Using PET-OMAD-S in UPET 0.3.1, the change in volume per atom and substitution energy were calculated for 18 antimony-doped crystals that contain carbon, and these values make up the table below.

| crystal | crystal structure | defect | change in volume (%) | substitution energy (eV) |
|---|---|---|---|---|
| Si4GeC5 | I-4 | Sb-doped, cell of 40 atoms | 1.5 | 1.91 |
| TiSi3C4 | P3m1 | Sb-doped, cell of 32 atoms | 2.8 | 2.81 |
| Si5SnC6 | P3m1 | Sb-doped, cell of 48 atoms | -0.1 | 0.31 |
| TaNbW2C4 | P3m1 | Sb-doped, cell of 32 atoms | 1.4 | 6.23 |
| MoSi3C4 | P3m1 | Sb-doped, cell of 32 atoms | 2.8 | 3.34 |
| TiTaCN | P4/mmm | Sb-doped, cell of 32 atoms | 2.1 | 6.76 |
| NbC | zinc blende | Sb-doped, cell of 32 atoms | 1.0 | 3.23 |
| VRuCN | P3m1 | Sb-doped, cell of 32 atoms | 3.4 | 7.25 |
| Ge3C | P-3m1 | Sb-doped, cell of 32 atoms | 2.1 | 1.23 |
| Si2GeC | Cm | Sb-doped, cell of 32 atoms | 2.0 | 1.33 |
| Si5Ge5SnC | Pm | Sb-doped, cell of 24 atoms | 3.7 | -0.09 |
| SiC | P3m1 | Sb-doped, cell of 40 atoms | 2.3 | 3.54 |
| Si4GeC | P3m1 | Sb-doped, cell of 24 atoms | 2.5 | 0.70 |
| Cs2GeCS | P-6m2 | Sb-doped, cell of 35 atoms | 3.5 | 0.30 |
| Si6SnC | R3m | Sb-doped, cell of 32 atoms | 0.1 | 0.32 |
| HfSiC2 | P6_3mc | Sb-doped, +0.8% biaxial strain in the (0001) plane, cell of 32 atoms | 1.4 | 1.50 |
| Si3C | R3m | Sb-doped, cell of 28 atoms | 7.5 | 0.25 |
| Si5Ge3C2 | R3m | Sb-doped, cell of 30 atoms | 2.0 | 1.28 |

Of all the crystals in the table, Sb-doped VRuCN has the highest substitution energy at 7.25 eV, while Sb-doped Si5Ge5SnC has the lowest substitution energy at -0.09 eV. Comparing the change in volume per atom with the substitution energy, no clear relation between the two can be seen for these crystals. A mean substitution energy of 1.43 eV is found for the 12 crystals that contain silicon, against 4.17 eV for all the others. All defects considered here are neutral, and their energies refer to atoms exchanged with the pure elements.